Calculations with r2SCAN in GPAW 26.7.0 gave the mean nearest-neighbour distance and electron affinity of 14 films with (111) faces, which are listed in the table.

| crystal | crystal structure | film | mean nearest-neighbour distance (Å) | electron affinity (eV) |
|---|---|---|---|---|
| K2Te(111) | antifluorite | 4.8 Å | 3.5216 | 1.046 |
| Ba2Si(111) | antifluorite | 9.3 Å | 3.4737 | 1.613 |
| Rb2S(111) | antifluorite | 18.1 Å | 3.3632 | 0.751 |
| K2S(111) | antifluorite | 8.5 Å | 3.1955 | 0.801 |
| CaCl2(111) | fluorite | 3.8 Å | 2.9433 | 2.023 |
| Na2S(111) | antifluorite | 7.5 Å | 2.8033 | 1.226 |
| Cs2TeCl6(111) | Fm-3m | 18.1 Å | 2.8015 | 3.305 |
| Mg2Ge(111) | antifluorite | 14.7 Å | 2.7328 | 2.593 |
| Mg2Si(111) | antifluorite | 14.6 Å | 2.7175 | 2.622 |
| Rb2SnCl6(111) | Fm-3m | 11.7 Å | 2.6800 | 3.965 |
| Ca3Br2F4(111) | – | 9 Å, Br at the surface | 2.4646 | 3.079 |
| CaF2(111) | – | 9 Å, F at the surface | 2.3594 | 0.989 |
| CdF2(111) | fluorite | 15.6 Å | 2.3289 | 4.676 |
| Cu2O(111) | Pn-3m | 4.9 Å | 1.8359 | 4.325 |

K2Te(111) had the largest mean nearest-neighbour distance, at 3.5216 Å, and Cu2O(111) the smallest, at 1.8359 Å. Where the mean nearest-neighbour distance was larger, the electron affinity was usually smaller. Against this, Cs2TeCl6(111) had a larger mean nearest-neighbour distance than CaF2(111) (2.8015 Å and 2.3594 Å), while its electron affinity was larger (3.305 eV and 0.989 eV). The mean nearest-neighbour distance hardly differed between Na2S(111) (2.8033 Å) and Cs2TeCl6(111) (2.8015 Å), while the electron affinity did: 1.226 eV against 3.305 eV.